This table lists the work function and mean nearest-neighbour distance of 8 films with (11-20) faces that contain tellurium, calculated with r2SCAN in the unnamed code.

| crystal | crystal structure | film | work function (eV) | mean nearest-neighbour distance (Å) |
|---|---|---|---|---|
| NiTe(11-20) | NiAs type | 6.0 Å | 4.764 | 2.5150 |
| Pd2Te3(11-20) | R-3 | 10.6 Å | 5.035 | 2.6711 |
| Sb3Te2(11-20) | R-3m | 10.5 Å | 4.792 | 2.8843 |
| Cd4TeS3(11-20) | R-3m | 9.7 Å | 5.003 | 2.6657 |
| ScTe(11-20) | NiAs type | 18.2 Å | 3.379 | 2.9062 |
| AuPd2Te6(11-20) | P-31m | 14.2 Å | 4.634 | 2.6800 |
| PbTe(11-20) | NiAs type | 6.7 Å | 4.458 | 3.1821 |
| RhTe2(11-20) | CdI2 type | 9.8 Å | 5.070 | 2.5747 |

RhTe2(11-20) comes out on top for work function with 5.070 eV, while ScTe(11-20) sits at the bottom with 3.379 eV. There is a general tendency here: the work function is mostly smaller where the mean nearest-neighbour distance is larger. Pd2Te3(11-20) doesn't follow this tendency: its mean nearest-neighbour distance is larger than that of NiTe(11-20) (2.6711 Å against 2.5150 Å), yet its work function is larger (5.035 eV against 4.764 eV). Although the mean nearest-neighbour distance of Sb3Te2(11-20) (2.8843 Å) is close to that of ScTe(11-20) (2.9062 Å), the work function is quite different: 4.792 eV for Sb3Te2(11-20) and 3.379 eV for ScTe(11-20).